r2SCAN calculations performed in VASP provide the minimum direct gap and formation energy of the 17 crystals that contain aluminium collected here.

```
crystal                minimum direct gap (eV)  formation energy (eV/atom)
Al2In3Sb5 (Imm2)                         0.687                     -0.2423
Al6PN5 (Cm)                              1.229                     -1.3275
YSc2AlN4 (Pmm2)                          0.749                     -1.7780
AlGa2N3 (P6_3mc)                         2.967                     -1.0085
AlGaAsP (P3m1)                           1.653                     -0.5824
LuYAl2O6 (P2_1/c)                        3.563                     -3.4194
LuScAl2O6 (P2_1/c)                       3.704                     -3.4021
Al5GaSb3As3 (P3m1)                       0.285                     -0.3738
NbAlO4 (Pbcn)                            3.296                     -3.1379
LaSc2AlO6 (Pmn2_1)                       4.138                     -3.5305
Li2AlGaTe4 (Pc)                          2.233                     -0.8086
BaTa2Al2Pb3O12 (I4mm)                    2.058                     -2.6763
Y4AlGaN6 (Cm)                            2.389                     -1.5028
BaTiAl2O6 (R32)                          1.898                     -2.9907
Al4AsP3 (Cm)                             2.056                     -0.7148
AlGaSe3 (C2/m)                           0.793                     -0.7750
CaHfAl2O6 (P4/mmm)                       3.345                     -3.2576
```

Among these crystals, LaSc2AlO6 has the largest minimum direct gap (4.138 eV) and Al5GaSb3As3 the smallest minimum direct gap (0.285 eV). Minimum direct gap and formation energy are negatively correlated in this set: crystals whose minimum direct gap is larger mostly have a lower formation energy. Compared with BaTiAl2O6, AlGa2N3 combines a larger minimum direct gap (2.967 eV versus 1.898 eV) with a higher formation energy (-1.0085 eV/atom versus -2.9907 eV/atom), contrary to the tendency stated above. A similar minimum direct gap does not imply a similar formation energy: BaTa2Al2Pb3O12 and Al4AsP3 agree closely in minimum direct gap (2.058 eV and 2.056 eV), yet their formation energies are -2.6763 eV/atom and -0.7148 eV/atom.